**Listing of mean nearest-neighbour distance and energy above the bulk for single layers**

We calculate mean nearest-neighbour distance and energy above the bulk for 12 single layers with PBE+D3(BJ), using GPAW 26.7.0, and list them below.

| crystal | mean nearest-neighbour distance (Å) | energy above the bulk (J/m²) |
|---|---|---|
| Zr2Hf2Te3Se5 | 2.723 | 0.5 |
| NaGeI3 | 2.807 | 0.3 |
| Zr2Sn2Se3S5 | 2.561 | 0.4 |
| TiMo3Se2S6 | 2.422 | 0.6 |
| TaMoSe4 | 2.559 | 0.6 |
| ScVAs2Cl2 | 2.406 | 0.4 |
| MgCdCl4 | 2.540 | 0.2 |
| TaMoAs2I2 | 2.642 | 0.9 |
| Be2PI | 2.177 | 0.4 |
| TaPC2 | 1.950 | 0.5 |
| LaLuTe6 | 3.108 | 0.4 |
| Cd2AsBr | 2.642 | 0.3 |

In this set, mean nearest-neighbour distances do not follow energies above the bulk in any clear way.